The table below lists the minimum direct gap, ionisation energy and electron affinity of 15 films that contain lithium, all calculated with PBEsol in GPAW 26.7.0. The structures themselves come from an earlier relaxation with PBE.

```
crystal          crystal structure                     film  minimum direct gap (eV)  ionisation energy (eV)  electron affinity (eV)
LiCl(10-10)                      –  14 Å, Cl at the surface                     5.69                    7.48                    1.82
Li4Cl3F(10-10)                   –   14 Å, F at the surface                     5.70                    7.04                    1.34
Li4BrCl3(10-10)                  –  14 Å, Br at the surface                     4.72                    6.83                    2.11
Li2BrCl(110)                P4/mmm                    5.3 Å                     5.70                    6.81                    1.21
LiNO2(100)                    Imm2                    9.9 Å                     2.69                    6.15                    3.57
LiNbS3(11-20)                  R3c                   12.6 Å                     0.91                    6.10                    5.19
LiAg3Cl4(100)                 C2/m                    6.4 Å                     1.94                    5.91                    3.97
Li4ICl3(10-10)                   –   14 Å, I at the surface                     3.38                    5.71                    2.33
NaLiC2(100)                   Imm2                    4.1 Å                     3.94                    4.68                    0.80
LiCdAs(110)           half-Heusler                    6.7 Å                     0.53                    4.35                    3.82
LiCuO(110)                  I4/mmm                   12.0 Å                     1.65                    3.98                    2.39
Li2SnN2(10-11)               P-3m1                    5.1 Å                     1.32                    3.87                    2.75
LiMgP(10-10)                 P-62m                   17.0 Å                     0.73                    3.87                    3.51
LiYNCl(11-20)                  R3m                    3.5 Å                     2.11                    3.70                    1.63
LiNbO2(11-20)             P6_3/mmc                    7.3 Å                     0.41                    3.13                    2.72
```

On average, the minimum direct gap comes to 4.18 eV for the 7 crystals that contain chlorine, and to 1.52 eV for the rest. As a rule, ionisation energy and minimum direct gap rise together in this table. LiNbS3(11-20) and LiYNCl(11-20) go against this tendency. LiNbS3(11-20) has the higher ionisation energy (6.10 eV against 3.70 eV), yet its minimum direct gap is smaller than that of LiYNCl(11-20): 0.91 eV compared with 2.11 eV.